We calculated the substitution energy and change in volume per atom of 8 point defects in crystals that contain lithium with PBEsol, using SIESTA 5.4.2, and collected the results in the table below.

| crystal | crystal structure | defect | substitution energy (eV) | change in volume (%) |
|---|---|---|---|---|
| Li2S | Immm | Br-doped, +3.6% biaxial strain in the (110) plane, cell of 24 atoms | 1.7 | 1.0 |
| KLiTe | P4/nmm | I-doped, −1% biaxial strain in the (001) plane, cell of 24 atoms | 1.1 | 3.8 |
| LiInO | Cmmm | Pb-doped, −0.8% biaxial strain in the (110) plane, cell of 24 atoms | 0.5 | 1.7 |
| Li3SbTe4 | P-43m | P-doped, cell of 32 atoms | 1.8 | -4.9 |
| Li5NCl2 | R-3m | C-doped, cell of 32 atoms | 4.6 | 2.0 |
| CaLi2 | cubic Laves | Ba-doped, cell of 24 atoms | 0.1 | 2.7 |
| Li4NF | I4_1/a | O-doped, cell of 48 atoms | -2.1 | 0.6 |
| SrLi2 | cubic Laves | La-doped, cell of 48 atoms | 0.6 | -2.0 |

The substitution energy and the change in volume per atom appear unrelated in this table, at least in any clear way.